This table collects substitution energy, change in volume per atom and distance to the site's neighbours for 8 niobium-doped crystals, each calculated with PBEsol in the unnamed plane-wave code.

```
crystal     crystal structure                      defect  substitution energy (eV)  change in volume (%)  mean distance to neighbours (Å)
ZrHfTi2Se8               Pmm2  Nb-doped, cell of 24 atoms                      1.15                  -1.7                           2.6045
BaSrZr2O6               I-42m  Nb-doped, cell of 40 atoms                      2.62                  -0.7                           2.0268
TaAl3                  I4/mmm  Nb-doped, cell of 36 atoms                     -0.45                   0.1                           2.8111
Ti2In5                 P4/mbm  Nb-doped, cell of 28 atoms                      0.30                   0.1                           2.9920
Hf3TiO8                 P-43m  Nb-doped, cell of 48 atoms                      2.34                   0.3                           1.9339
Mo3Ge                   Pm-3n  Nb-doped, cell of 32 atoms                     -0.51                   0.4                           2.8644
Ti2Cu                  I4/mmm  Nb-doped, cell of 27 atoms                      0.51                   0.4                           2.8005
TiNiSi2                  Pmmm  Nb-doped, cell of 32 atoms                      0.61                   0.7                           2.6625
```

On the whole, distance to the site's neighbours runs against substitution energy: where the substitution energy is higher, the distance to the site's neighbours tends to be smaller. Compare Nb-doped BaSrZr2O6 with Nb-doped Hf3TiO8. Nb-doped BaSrZr2O6 has the higher substitution energy, 2.62 eV against 2.34 eV, and still its distance to the site's neighbours of 2.0268 Å is larger than the 1.9339 Å of Nb-doped Hf3TiO8. The largest distance to the site's neighbours in the table belongs to Nb-doped Ti2In5, at 2.9920 Å, and the smallest to Nb-doped Hf3TiO8, at 1.9339 Å. The energies assume neutral defects and atoms exchanged with the pure elements.